# Data for crystals of space group Pmmm: formation energy, Fermi velocity and density of states near the Fermi level

The table below lists the formation energy, Fermi velocity and density of states near the Fermi level of 12 crystals of space group Pmmm, as I calculated them with PBEsol in VASP. No calculation was needed for the mean atomic mass, since the formula fixes it.

| crystal | mean atomic mass (u) | formation energy (eV/atom) | mean Fermi velocity (×10⁵ m/s) | DOS within 0.2 eV of the Fermi level (states/eV per atom) |
|---|---|---|---|---|
| FeCo3 | 58.16 | 0.0316 | 3.04 | 1.002 |
| ScVH2 | 24.48 | -0.2710 | 2.56 | 0.559 |
| TiTaNb2 | 103.66 | 0.0316 | 4.10 | 1.625 |
| CoRuWMo | 109.95 | 0.0305 | 5.16 | 0.830 |
| ZrHfSiGe | 92.61 | -0.5936 | 4.21 | 0.427 |
| Ti2AlGa | 48.11 | -0.4706 | 3.27 | 0.816 |
| TiNbAl2 | 48.68 | -0.3643 | 3.85 | 0.658 |
| ScZrGa2 | 68.91 | -0.5940 | 3.43 | 0.796 |
| VCoSi2 | 41.51 | -0.4387 | 2.10 | 0.833 |
| ScNbGa2 | 69.33 | -0.4490 | 4.17 | 0.610 |
| ZnCu3 | 64.00 | -0.0547 | 9.35 | 0.305 |
| CaZrAsBr | 71.53 | -0.9559 | 5.07 | 0.707 |

No crystal here has a Fermi velocity above that of ZnCu3 (9.35 ×10⁵ m/s) or below that of VCoSi2 (2.10 ×10⁵ m/s). I find that a higher Fermi velocity usually goes with a higher mean atomic mass here. The tendency does not hold for ZnCu3 and TiTaNb2. The Fermi velocity of ZnCu3 is higher (9.35 ×10⁵ m/s against 4.10 ×10⁵ m/s), but its mean atomic mass (64.00 u) is lower than that of TiTaNb2 (103.66 u). In Fermi velocity, TiTaNb2 and ScNbGa2 are almost equal, at 4.10 ×10⁵ m/s and 4.17 ×10⁵ m/s. In mean atomic mass they are not, at 103.66 u and 69.33 u.